## Computed effective electron mass, band gap and effective hole mass for crystals that contain selenium

The table collects optB88-vdW results from CP2K 2026.2 for the effective electron mass, band gap and effective hole mass of 8 crystals that contain selenium. Before these calculations, the crystal structures are relaxed with r2SCAN. Only the mean atomic mass derives from the formula itself, not from the calculations.

```
crystal      structure  mean atomic mass (u)  electron mass (mₑ)  band gap (eV)  hole mass (mₑ)
Zn3CdTe3Se         R3m                 96.29                 0.1          0.755           0.167
Zn3CdTe2Se2       Cmm2                 90.21                 0.1          0.650           0.172
Zn3CdTeSe3         R3m                 84.13                 0.1          0.728           0.197
Zn2Cd3Se2S3         Cm                 72.21                 0.1          0.935           0.252
Mg6Zn2Te7Se       Imm2                 78.05                 0.3          0.407           0.521
SrSe2           I4/mmm                 81.85                 0.5          0.658           0.676
Mg3ZnTeSe3        Imma                 62.85                 0.5          0.670           0.545
SrSeS             Cmme                 66.22                 0.8          0.951           0.787
```

Knowing the mean atomic mass of a crystal here says little about its band gap. For the 5 crystals that contain tellurium, we find a mean band gap of 0.642 eV. The remaining crystals average 0.848 eV. Whether each of these crystals can actually be made lies outside what these calculations show, and some exist only on paper.